Table of net spin moments per atom for crystals that contain silicon

The following table collects the calculated net spin moments per atom of 7 crystals that contain silicon. The calculations were carried out in Quantum ESPRESSO at the PBEsol level. The structures used here are those obtained earlier by relaxation with PBE. No calculation enters the mean atomic mass, which is given by the formula of each crystal.

| crystal | structure | mean atomic mass (u) | net moment per atom (μB) |
|---|---|---|---|
| Mn4RhIr3Si4 | Pm | 84 | 1.17 |
| LiFe6SiGe3 | R3m | 53 | 0.98 |
| CoCu2SiS4 | I-42m | 43 | 0.37 |
| CoCu2SiTe4 | I-42m | 91 | 0.31 |
| VNiPt2Si2 | Pmc2_1 | 93 | 0.30 |
| Ti6CrSiC4 | P-6m2 | 35 | 0.18 |
| Ti3Co3SiGe2 | P-6 | 55 | 0.02 |

Within this table, the mean atomic mass and the net spin moment per atom show no clear relation.